The following table contains the formation energy, maximum zone-centre phonon frequency without LO shift, mean nearest-neighbour distance and density of 19 crystals that contain iodine. None of the values are measured. They were obtained from calculations with PET-OMAD-S in UPET.

```
crystal,structure,formation energy (eV/atom),"max. phonon at Γ, no LO shift (cm⁻¹)",mean nearest-neighbour distance (Å),density (g/cm³)
Mg4PI5,P-62m,-0.932,382,2.67,3.7
NbAs2PI2,Imm2,-0.106,330,2.56,5.5
TlPI4,Cmmm,-0.301,257,2.85,5.3
BaCaAsI,Pmm2,-1.162,233,2.96,3.4
MgScTe2I,P2/m,-0.867,226,2.87,5.2
BaSrPI,R3m,-1.487,211,3.17,4.4
CsRbGeI3Br3,C2,-1.083,196,2.87,4.6
Cs2GeI5Br,I4mm,-1.010,180,2.97,5.0
Na6CdI8,Fm-3m,-1.242,169,3.10,4.0
Cs2InAgI6,P4/mmm,-0.979,157,3.12,5.1
LiI,rock salt,-1.340,155,2.95,4.3
Zn2SbI,P-6m2,-0.078,153,2.82,6.4
CuI,zinc blende,-0.248,144,2.58,6.0
CsRbPbI5Br,Imm2,-0.997,131,3.15,5.0
Cs2AgSbI6,P4/mmm,-0.921,118,3.15,5.0
AgHgI2,P3m1,-0.152,114,2.86,6.1
Cs2SnPbI6,P4/m,-1.116,109,3.26,4.9
Cs3Rb2I3Br2,I4/mmm,-1.724,86,3.59,3.7
CsI,rock salt,-1.667,58,3.82,3.9
```

Crystals with a higher formation energy tend to have a higher density as well, although the relation is not strict. The comparison of Mg4PI5 with Cs2SnPbI6 runs against this pattern. Although Mg4PI5 has a higher formation energy (-0.932 eV/atom versus -1.116 eV/atom), its density of 3.7 g/cm³ is lower than that of Cs2SnPbI6 (4.9 g/cm³). Another case that runs against the tendency involves BaCaAsI and BaSrPI. The formation energy is higher for BaCaAsI, at -1.162 eV/atom, than for BaSrPI, at -1.487 eV/atom, whereas the density is lower for BaCaAsI (3.4 g/cm³) than for BaSrPI (4.4 g/cm³). Although Mg4PI5 and Cs2AgSbI6 are almost equal in formation energy, at -0.932 eV/atom and -0.921 eV/atom, their density differs markedly: 3.7 g/cm³ against 5.0 g/cm³.